### Calculated maximum atomic spin moments of crystals of two elements

For 11 crystals of two elements, the maximum atomic spin moments were calculated in VASP at the MS2 level and are listed in the table. Structures come from an earlier relaxation with r2SCAN. Unlike the other columns, the mean atomic mass needs no calculation and follows from the formula.

```
crystal   structure  max. spin moment of an atom (μB)  mean atomic mass (u)
FeNi3    Cu3Au type                             3.065                  58.0
FeTe      NiAs type                             2.355                  91.7
CoCu4          R-3m                             1.850                  62.6
MoO2       P4_2/mnm                             1.822                  42.6
NiF2         rutile                             1.725                  32.2
VO2          rutile                             1.099                  27.6
VO2        P4_2/mnm                             1.098                  27.6
CoSi           Pmmn                             0.670                  43.5
Ag2Mo          Immm                             0.630                 103.9
TiN         WC type                             0.567                  30.9
TiHg         P4/nmm                             0.428                 124.2
```

The maximum atomic spin moment is largest for FeNi3 and smallest for TiHg, with values of 3.065 μB and 0.428 μB. We see no clear link between the maximum atomic spin moment and the mean atomic mass among these crystals.